# Ionisation energy, surface energy and band gap for films that contain lanthanum

We calculated the ionisation energy, surface energy and band gap of 16 films that contain lanthanum with PBEsol, using VASP. The values are collected below.

| crystal | crystal structure | film | ionisation energy (eV) | surface energy (J/m²) | band gap (eV) |
|---|---|---|---|---|---|
| LaClO(100) | P4/nmm | 4.1 Å | 6.97 | 0.5 | 4.7 |
| LaNbO4(001) | I4_1/a | 11.5 Å | 6.90 | 0.7 | 3.9 |
| SrLaGaO4(100) | I4mm | 3.8 Å | 4.64 | 0.9 | 2.8 |
| LaAgO2(11-20) | R-3m | 3.8 Å | 4.70 | 0.6 | 2.8 |
| La2ScAlO6(11-20) | R-3 | 8.3 Å | 5.92 | 1.2 | 3.6 |
| La2CdSnO6(001) | P2_1/c | 12.0 Å | 5.33 | 0.9 | 1.7 |
| LaSO(110) | Cmce | 5.4 Å | 3.99 | 1.0 | 2.1 |
| La2O3(10-11) | P-3m1 | 11.8 Å | 2.20 | 1.2 | 1.1 |
| LaVN2F2(110) | Imma | 8.0 Å | 5.48 | 0.6 | 1.5 |
| NaLaS2(110) | I4_1/amd | 8.1 Å | 4.73 | 0.8 | 2.4 |
| La2SeO2(11-20) | P-3m1 | 8.1 Å | 4.16 | 0.9 | 2.2 |
| KLaTi2O6(100) | I-42m | 5.5 Å | 5.15 | 0.8 | 3.1 |
| LaYO3(010) | P2_1/m | 5.6 Å | 3.87 | 1.3 | 2.5 |
| La2FeS2O2(010) | C2/m | 3.9 Å | 3.10 | 0.8 | 0.3 |
| LaCN2Cl(010) | P2_1/m | 6.0 Å | 5.74 | 0.7 | 2.9 |
| La2LuYO6(11-20) | P3m1 | 7.5 Å | 4.20 | 1.1 | 2.9 |

Crystals with a higher ionisation energy mostly have a larger band gap as well. Compare LaVN2F2(110) and La2LuYO6(11-20): the ionisation energy of LaVN2F2(110) is higher (5.48 eV against 4.20 eV), while its band gap of 1.5 eV is smaller than the 2.9 eV of La2LuYO6(11-20). The same happens for La2CdSnO6(001) compared with SrLaGaO4(100). With 5.33 eV against 4.64 eV, La2CdSnO6(001) has the higher ionisation energy of the two, while its band gap (1.7 eV) is smaller than that of SrLaGaO4(100) (2.8 eV). Crystals that contain sulfur (3 of them) average 1.6 eV in band gap, compared with 2.7 eV for the remaining entries.